# Crystals with the antifluorite structure: calculated lattice parameter a, elastic constant C11, shear modulus and transverse speed of sound

The table below lists 14 crystals with the antifluorite structure together with their lattice parameter a, elastic constant C11, shear modulus and transverse speed of sound, all of which were calculated with PBE in GPAW.

| crystal | a (Å) | C11 (GPa) | shear modulus (GPa) | transverse speed of sound (km/s) |
|---|---|---|---|---|
| Hg2Sn | 7.08 | 38 | 1.6 | 0.403 |
| Cd2Pt | 6.44 | 101 | 15.1 | 1.204 |
| Rb2Te | 8.59 | 20 | 5.5 | 1.330 |
| Ga2Au | 6.21 | 86 | 17.4 | 1.364 |
| Ga2Pt | 6.01 | 133 | 22.1 | 1.473 |
| Mg2Pt | 6.28 | 109 | 25.4 | 1.971 |
| Al2Au | 6.07 | 139 | 38.1 | 2.259 |
| K2S | 7.46 | 35 | 9.8 | 2.351 |
| Al2Pd | 5.95 | 147 | 33.2 | 2.561 |
| Ca2Ge | 7.22 | 79 | 23.7 | 2.962 |
| Ca2Si | 7.17 | 83 | 24.8 | 3.567 |
| Al2Cu | 5.79 | 153 | 53.7 | 3.657 |
| Mg2Ge | 6.42 | 107 | 41.6 | 3.699 |
| Mg2Si | 6.36 | 117 | 45.9 | 4.810 |

As a tendency, the crystals whose lattice parameter a is larger show a lower elastic constant C11, even if a few do not fit. Compare Mg2Ge with Ga2Au: Mg2Ge has the larger lattice parameter a, 6.42 Å against 6.21 Å, while its elastic constant C11 of 107 GPa is higher than the 86 GPa of Ga2Au. Among the crystals in the table, 3 contain aluminium. Their mean lattice parameter a is 5.94 Å, whereas the mean for the others is 6.84 Å.